Collected below are the longitudinal speed of sound, elastic constant C12, elastic constant C33 and elastic constant C13 of 14 crystals of space group P4/mmm, obtained from PET-OMat-S calculations carried out with UPET 0.3.1.

| crystal | longitudinal speed of sound (km/s) | C12 (GPa) | C33 (GPa) | C13 (GPa) |
|---|---|---|---|---|
| NaNbSO2 | 7.798 | 64 | 220.5 | 34 |
| FeRu6Sb | 5.456 | 155 | 298.7 | 159 |
| Nb2Ru9Mo | 6.148 | 209 | 361.9 | 211 |
| ScInN2 | 7.173 | 66 | 271.6 | 120 |
| In4CoPd | 3.578 | 66 | 95.1 | 66 |
| InCu2Au | 3.579 | 87 | 115.2 | 99 |
| Al3AuRu2 | 5.518 | 131 | 295.1 | 92 |
| Ti2TaAl12Mo | 6.978 | 99 | 236.2 | 57 |
| Co2NiIr | 4.860 | 35 | 208.9 | 109 |
| TaVCN | 6.952 | 225 | 673.1 | 121 |
| Ti2PN | 8.153 | 151 | 376.4 | 88 |
| MgPt2W | 4.271 | 51 | 241.9 | 131 |
| Cd3SnTe2S2 | 3.592 | 39 | 69.2 | 33 |
| Fe9Co5Ni2 | 5.513 | 146 | 197.8 | 157 |

The highest elastic constant C12 in the table, 225 GPa, belongs to TaVCN, whereas Co2NiIr has the lowest, 35 GPa. Broadly speaking, elastic constant C33 and elastic constant C12 move together: the crystals whose elastic constant C33 is higher mostly show a higher elastic constant C12. Counter to this trend, the elastic constant C33 of ScInN2 (271.6 GPa) is higher than that of Fe9Co5Ni2 (197.8 GPa), and yet the elastic constant C12 of ScInN2 (66 GPa) is lower than that of Fe9Co5Ni2 (146 GPa).